Minimum optical phonon frequency, Poisson's ratio and birefringence for a set of crystals that contain oxygen

The table lists the minimum optical phonon frequency, Poisson's ratio and birefringence of 6 crystals that contain oxygen, calculated with PBE in VASP 6.6.1.

```
crystal    structure  min. optical phonon at Γ (cm⁻¹)  Poisson's ratio  birefringence, extraordinary less ordinary index
MgSc4ZnO8      F-43m                           118.40           0.2824                                             0.000
Hf3SnO8        P-43m                           105.42           0.4140                                             0.000
SrNbAsO6        P312                            43.08           0.3078                                            −0.376
ZnIn4CdO8      F-43m                            77.47           0.3315                                             0.000
K2TaSbO6       Fm-3m                           144.27           0.2171                                             0.000
LuScAl2O6      P-3m1                           102.71           0.2815                                            −0.066
```

The minimum optical phonon frequency ranges from 43.08 cm⁻¹ for SrNbAsO6 to 144.27 cm⁻¹ for K2TaSbO6. As a rule, the crystals with the higher birefringence are also those whose minimum optical phonon frequency is higher. ZnIn4CdO8 and LuScAl2O6 go against this tendency. The birefringence of ZnIn4CdO8 is higher (0.000 against -0.066), while its minimum optical phonon frequency is lower: 77.47 cm⁻¹ against 102.71 cm⁻¹.